**Crystals that contain antimony and their calculated volume per atom, density, Young's modulus and bulk modulus**

For 8 crystals that contain antimony, I calculated the volume per atom, density, Young's modulus and bulk modulus with PET-OMat-S, using UPET 0.3.1. The values are collected below.

```
crystal             volume per atom (Å³)  density (g/cm³)  Young's modulus (GPa)  bulk modulus (GPa)
Zr3Ta3Sb2 (Pmm2)                    20.4           10.780                 100.66              126.01
V3Al3Bi2Sb (C2)                     18.1            7.903                 158.40               99.89
Mn3Cu2PtSb3 (P3m1)                  19.5            8.064                  81.34               80.17
Cu2SbBr (R-3m)                      19.9            6.869                  49.70               57.94
Ga3SbAsP (Pmm2)                     24.8            4.881                  88.57               56.84
AlGa6Sb7 (Cm)                       30.0            5.122                  73.80               46.32
Li6Sb2SeS5 (P1)                     21.2            2.932                  41.24               19.57
Sb4Te5Se (Cm)                       34.4            5.805                  19.98               12.95
```

On the whole, the bulk modulus runs against the volume per atom: where the volume per atom is larger, the bulk modulus is usually lower. This does not hold for Zr3Ta3Sb2 and Mn3Cu2PtSb3. Although the volume per atom of Zr3Ta3Sb2 is larger (20.4 Å³ compared with 19.5 Å³), its bulk modulus is higher (126.01 GPa compared with 80.17 GPa). The volume per atom ranges from 18.1 Å³ for V3Al3Bi2Sb to 34.4 Å³ for Sb4Te5Se.